# Crystals that contain germanium: Poisson's ratios

Calculations with r2SCAN+rVV10 in VASP 6.6.1 provide the Poisson's ratios of the 17 crystals that contain germanium shown in the table below. It should be kept in mind that the mean atomic mass is determined by the formula, not by the calculations.

<table>
<tr><th>crystal</th><th>structure</th><th>mean atomic mass (u)</th><th>Poisson's ratio</th></tr>
<tr><td>Ta4GeC3</td><td>P-43m</td><td>104.1</td><td>0.441</td></tr>
<tr><td>Ni3Ge</td><td>Cu3Au type</td><td>62.2</td><td>0.303</td></tr>
<tr><td>InGeTe3</td><td>P-31m</td><td>114.0</td><td>0.258</td></tr>
<tr><td>ZrGeN2</td><td>R-3m</td><td>48.0</td><td>0.247</td></tr>
<tr><td>Si5Ge3</td><td>P-43m</td><td>44.8</td><td>0.215</td></tr>
<tr><td>SiGe7</td><td>P-43m</td><td>67.1</td><td>0.208</td></tr>
<tr><td>Ge2SeS</td><td>Pmc2_1</td><td>64.1</td><td>0.210</td></tr>
<tr><td>Si5Ge2C</td><td>P-42m</td><td>37.2</td><td>0.215</td></tr>
<tr><td>GeS</td><td>Pnma</td><td>52.3</td><td>0.190</td></tr>
<tr><td>GeSnN2</td><td>R-3m</td><td>54.8</td><td>0.294</td></tr>
<tr><td>GeSiC2</td><td>P-6m2</td><td>31.2</td><td>0.245</td></tr>
<tr><td>Si3Ge</td><td>P-4m2</td><td>39.2</td><td>0.215</td></tr>
<tr><td>Ge3Te2Se</td><td>P3m1</td><td>92.0</td><td>0.213</td></tr>
<tr><td>GeC</td><td>zinc blende</td><td>42.3</td><td>0.183</td></tr>
<tr><td>GeSeS</td><td>P3m1</td><td>61.2</td><td>0.251</td></tr>
<tr><td>SiGe3</td><td>P-4m2</td><td>61.5</td><td>0.209</td></tr>
<tr><td>GeSnTeSe</td><td>Pm</td><td>99.5</td><td>0.240</td></tr>
</table>

Within this set, the highest Poisson's ratio belongs to Ta4GeC3 (0.441), while the lowest Poisson's ratio is found for GeC (0.183). The table offers no clear connection between the Poisson's ratio of a crystal and its mean atomic mass.